Here I collect 7 single layers that contain oxygen and give their ionisation energy, electron affinity and band gap, each calculated with PBE using Quantum ESPRESSO. The geometries were fixed in advance by a relaxation with PBEsol, and these calculations used them as they were.

```
crystal     ionisation energy (eV)  electron affinity (eV)  band gap (eV)
Sn3S2O4                       7.48                     4.6           2.85
Sn3Se2S2O2                    6.26                     4.6           1.64
Pb3SO6                        5.92                     3.2           2.77
MgO                           5.21                     1.7           3.56
Sn4S3O                        4.85                     3.3           1.54
Ba3SO6                        4.41                     1.4           3.03
Pb2SO                         4.18                     2.9           1.26
```

Crystals with a higher ionisation energy mostly have a larger electron affinity as well. Pb3SO6 and Sn4S3O go against this: with 5.92 eV against 4.85 eV, Pb3SO6 has the higher ionisation energy, while its electron affinity (3.2 eV) is smaller than that of Sn4S3O (3.3 eV).